Calculated density of states near the Fermi level and work function, films with (100) faces that contain copper

The table lists density of states near the Fermi level and work function for 9 films with (100) faces that contain copper. I calculated all values with r2SCAN in VASP. I relaxed all crystal structures with PBEsol before these calculations.

```
crystal,crystal structure,film,DOS within 0.2 eV of the Fermi level (states/eV per atom),work function (eV)
Cu2GeSe2S(100),Imm2,11.7 Å,0.403,5.30
Cu3Sn(100),Pmmn,6.4 Å,0.361,4.66
Al3Cu4(100),C2/m,12.7 Å,0.271,4.44
CoCu3Ag(100),–,"7 Å, Ag at the surface",0.436,4.44
YNiCuSi2(100),–,"8 Å, Ni at the surface",0.641,4.25
La2CuO4(100),I4/mmm,9.9 Å,0.121,4.22
YCu2Si2(100),–,"8 Å, Cu at the surface",0.374,4.20
YCuAs2(100),P4/nmm,7.7 Å,0.301,4.00
TiNbCu2(100),P2/m,9.6 Å,1.000,3.77
```

Of all entries, TiNbCu2(100) has the highest density of states near the Fermi level (1.000 states/eV per atom) and La2CuO4(100) the lowest (0.121 states/eV per atom). Sorting by density of states near the Fermi level gives no clear order in the work function.